## Point defects in crystals that contain copper: outward shift of the neighbours and maximum shift of a host atom

For 10 point defects in crystals that contain copper, we calculated the outward shift of the neighbours and maximum shift of a host atom with PBEsol, running VASP 6.6.1. Here is what came out.

```
crystal,crystal structure,defect,mean outward shift of neighbours (Å),max. shift of a host atom (Å)
VCu3Se4,P-43m,"V-on-Cu antisite, cell of 32 atoms",0.01,0.0
Zr2CuSb3,P-4m2,"Cu vacancy, cell of 23 atoms",0.02,0.0
Ti2AlCu,P4/mmm,"Cu-on-Ti antisite (next to 8 Al and 4 Ti), cell of 32 atoms",-0.03,0.1
TaNbCu6Te8,P-42m,"Ta-on-Cu antisite (site 2 of 3), cell of 32 atoms",0.10,0.1
Cu7AgO4,P2/m,"Cu vacancy (site 3 of 4), cell of 23 atoms",-0.09,0.1
In2Cu,antifluorite,"Cu-on-In antisite, cell of 24 atoms",-0.03,0.1
Cu2O,Pn-3m,"O vacancy, cell of 23 atoms",-0.33,0.3
CuS,P6_3/mmc,"S vacancy (5-fold site), cell of 35 atoms",-0.44,0.6
Al6Cu2Ru,P-3m1,"Cu vacancy, cell of 35 atoms",-0.06,0.7
CuInS2,P6_3/mmc,"S vacancy, cell of 31 atoms",-0.20,1.2
```

As a rough rule here, the larger the outward shift of the neighbours, the smaller the maximum shift of a host atom. A case that breaks the pattern is the Ta-on-Cu antisite in TaNbCu6Te8 next to the V-on-Cu antisite in VCu3Se4. Its outward shift of the neighbours is larger, 0.10 Å compared with 0.01 Å, and still its maximum shift of a host atom is larger, 0.1 Å compared with 0.0 Å.